Computed maximum atomic spin moment, density of states near the Fermi level, Fermi velocity and degree of spin polarisation near the Fermi level for crystals of two elements

Here are the maximum atomic spin moment, density of states near the Fermi level, Fermi velocity and degree of spin polarisation near the Fermi level of 6 crystals of two elements. None of these values is taken from experiment: each comes from my own PBEsol calculation in GPAW 26.7.0.

\begin{tabular}{lrrrr}
\hline
crystal & max. spin moment of an atom (μB) & DOS within 0.2 eV of the Fermi level (states/eV per atom) & mean Fermi velocity (×10⁵ m/s) & degree of spin polarisation (\%) \\
\hline
TaMn (Cmmm) & 0.5 & 1.0 & 4.0 & 29.95 \\
NiPt3 (Cu3Au type) & 0.8 & 1.6 & 3.0 & 43.81 \\
GaFe3 (I4/mmm) & 1.7 & 1.1 & 1.9 & 33.08 \\
Co2Pt (CdI2 type) & 1.8 & 0.8 & 4.1 & 57.90 \\
CoPt (WC type) & 1.9 & 1.0 & 3.7 & 62.67 \\
InFe3 (Cu3Au type) & 2.4 & 0.5 & 3.1 & 51.71 \\
\hline
\end{tabular}

In most cases, the crystal with the higher density of states near the Fermi level has the smaller maximum atomic spin moment. The tendency does not hold for GaFe3 and TaMn: although the density of states near the Fermi level of GaFe3 (1.1 states/eV per atom) is higher than that of TaMn (1.0 states/eV per atom), the maximum atomic spin moment of GaFe3 (1.7 μB) is larger than that of TaMn (0.5 μB). The density of states near the Fermi level ranges from 0.5 states/eV per atom for InFe3 up to 1.6 states/eV per atom for NiPt3.